Outward shift of the neighbours and maximum shift of a host atom of point defects in crystals that contain vanadium

The outward shift of the neighbours and maximum shift of a host atom of 13 point defects in crystals that contain vanadium are given below. Each value is a calculated result. The calculations used PBE in VASP.

```json
[
  {"crystal": "TaVO4", "crystal structure": "Cmmm", "defect": "Ta vacancy, cell of 23 atoms", "mean outward shift of neighbours (Å)": 0.224, "max. shift of a host atom (Å)": 0.32},
  {"crystal": "V3Si", "crystal structure": "Pm-3n", "defect": "V-on-Si antisite, cell of 32 atoms", "mean outward shift of neighbours (Å)": 0.013, "max. shift of a host atom (Å)": 0.02},
  {"crystal": "V2FePd", "crystal structure": "P4/mmm", "defect": "Fe vacancy, cell of 31 atoms", "mean outward shift of neighbours (Å)": -0.016, "max. shift of a host atom (Å)": 0.13},
  {"crystal": "Ta3VO10", "crystal structure": "Amm2", "defect": "O vacancy (site 5 of 6), cell of 27 atoms", "mean outward shift of neighbours (Å)": 0.485, "max. shift of a host atom (Å)": 0.54},
  {"crystal": "Ta2VO6", "crystal structure": "P4_2/mnm", "defect": "Ta-on-V antisite, cell of 36 atoms", "mean outward shift of neighbours (Å)": -0.052, "max. shift of a host atom (Å)": 0.08},
  {"crystal": "Ti2VGeO8", "crystal structure": "Cmm2", "defect": "Ge-on-Ti antisite (site 1 of 2), cell of 24 atoms", "mean outward shift of neighbours (Å)": -0.036, "max. shift of a host atom (Å)": 0.05},
  {"crystal": "Sr2VCrO6", "crystal structure": "Fm-3m", "defect": "Sr vacancy, cell of 39 atoms", "mean outward shift of neighbours (Å)": 0.029, "max. shift of a host atom (Å)": 0.19},
  {"crystal": "LuVO4", "crystal structure": "I4_1/a", "defect": "O vacancy, cell of 23 atoms", "mean outward shift of neighbours (Å)": 0.115, "max. shift of a host atom (Å)": 0.24},
  {"crystal": "LuVFeO4", "crystal structure": "R3m", "defect": "O vacancy (next to 3 Lu and 1 V), cell of 27 atoms", "mean outward shift of neighbours (Å)": -0.042, "max. shift of a host atom (Å)": 0.16},
  {"crystal": "VAlC2", "crystal structure": "P3m1", "defect": "C vacancy (next to 1 Al and 3 V), cell of 31 atoms", "mean outward shift of neighbours (Å)": 0.006, "max. shift of a host atom (Å)": 0.06},
  {"crystal": "VTlC2", "crystal structure": "R3m", "defect": "C vacancy (3-fold site), cell of 27 atoms", "mean outward shift of neighbours (Å)": 0.134, "max. shift of a host atom (Å)": 0.39},
  {"crystal": "Ta3VO8", "crystal structure": "Cmmm", "defect": "Ta vacancy (site 2 of 2), cell of 23 atoms", "mean outward shift of neighbours (Å)": 0.220, "max. shift of a host atom (Å)": 0.32},
  {"crystal": "VB2", "crystal structure": "P6/mmm", "defect": "V vacancy, cell of 23 atoms", "mean outward shift of neighbours (Å)": -0.032, "max. shift of a host atom (Å)": 0.03}
]
```

The maximum shift of a host atom ranges from 0.02 Å to 0.54 Å. The low end is the V-on-Si antisite in V3Si. The high end is the O vacancy in Ta3VO10. The outward shift of the neighbours mostly grows with the maximum shift of a host atom. A few crystals may break this pattern. An exception: the O vacancy in LuVFeO4 has a maximum shift of a host atom of 0.16 Å, above the 0.02 Å of the V-on-Si antisite in V3Si. Its outward shift of the neighbours, −0.042 Å, is smaller than the 0.013 Å of the V-on-Si antisite in V3Si. Another exception follows from the Ta-on-V antisite in Ta2VO6 and the V vacancy in VB2. For the Ta-on-V antisite in Ta2VO6, the maximum shift of a host atom is 0.08 Å. For the V vacancy in VB2, it is 0.03 Å. So the Ta-on-V antisite in Ta2VO6 has the larger maximum shift of a host atom. The outward shift of the neighbours of the Ta-on-V antisite in Ta2VO6, however, is smaller: −0.052 Å against −0.032 Å.